Using r2SCAN as implemented in VASP, the lattice parameter b, minimum optical phonon frequency and lattice parameter a of 6 crystals of space group Cmcm that contain silicon were calculated. The results are shown below. The mean atomic mass is taken from the formula of each crystal, not from the calculations.

<table>
<tr><th>crystal</th><th>b (Å)</th><th>min. optical phonon at Γ (cm⁻¹)</th><th>a (Å)</th><th>mean atomic mass (u)</th></tr>
<tr><td>YbSi</td><td>10.534</td><td>84</td><td>4.49</td><td>100.57</td></tr>
<tr><td>ZrSi</td><td>9.945</td><td>160</td><td>3.77</td><td>59.65</td></tr>
<tr><td>MoSi2</td><td>12.358</td><td>148</td><td>3.21</td><td>50.71</td></tr>
<tr><td>TiSi</td><td>9.366</td><td>194</td><td>3.51</td><td>37.98</td></tr>
<tr><td>NbSi</td><td>9.404</td><td>187</td><td>3.51</td><td>60.50</td></tr>
<tr><td>HfSi</td><td>9.789</td><td>118</td><td>3.70</td><td>103.29</td></tr>
</table>

- The minimum optical phonon frequency and the lattice parameter b tend to move in opposite directions: a higher minimum optical phonon frequency usually comes with a smaller lattice parameter b.
- For ZrSi (minimum optical phonon frequency 160 cm⁻¹, lattice parameter b 9.945 Å) and HfSi (minimum optical phonon frequency 118 cm⁻¹, lattice parameter b 9.789 Å), the tendency fails: the higher minimum optical phonon frequency belongs to ZrSi, yet its lattice parameter b is larger.
- Among these crystals, TiSi has the highest minimum optical phonon frequency, at 194 cm⁻¹, and YbSi the lowest, at 84 cm⁻¹.
- For TiSi 194 cm⁻¹, ZrSi 160 cm⁻¹, HfSi 118 cm⁻¹, where a single element moves down its group, the minimum optical phonon frequency falls from each crystal to the next.